Here are calculated volume per atom and density for 10 crystals that contain carbon. The calculations were done with HSE06 in the unnamed plane-wave code. The mean atomic mass needs no calculation and follows directly from each formula.

| crystal | structure | volume per atom (Å³) | density (g/cm³) | mean atomic mass (u) |
|---|---|---|---|---|
| SiGe2SnC4 | I2_12_12_1 | 12.323 | 5.73 | 42.5 |
| Nb2AlC | R-3m | 14.656 | 6.37 | 56.2 |
| MgZnC2N4 | P2/m | 10.834 | 3.25 | 21.2 |
| Ta2NbCN2 | Pm | 11.531 | 11.88 | 82.5 |
| ZrTiCN | R3m | 11.024 | 6.22 | 41.3 |
| Ti2GaC | R-3m | 13.490 | 5.46 | 44.4 |
| TiNbAlC | P-3m1 | 14.040 | 5.32 | 44.9 |
| V2GaC | R3m | 11.533 | 6.61 | 45.9 |
| Hf2GaC | P6_3/mmc | 16.328 | 11.15 | 109.7 |
| ZrNb3C4 | Cmmm | 11.436 | 7.59 | 52.2 |

On the whole, density rises with mean atomic mass in this table, with some exceptions. TiNbAlC does not fit the trend. Compared with ZrTiCN, its mean atomic mass is higher (44.9 u against 41.3 u), while its density is lower (5.32 g/cm³ against 6.22 g/cm³). Although the atoms of TiNbAlC are heavier than those of ZrTiCN, TiNbAlC has the lower density, because its volume per atom is larger (14.040 Å³ against 11.024 Å³). Since density is mean atomic mass divided by volume per atom, this fully accounts for it. The highest density in the table belongs to Ta2NbCN2 (11.88 g/cm³), the lowest to MgZnC2N4 (3.25 g/cm³).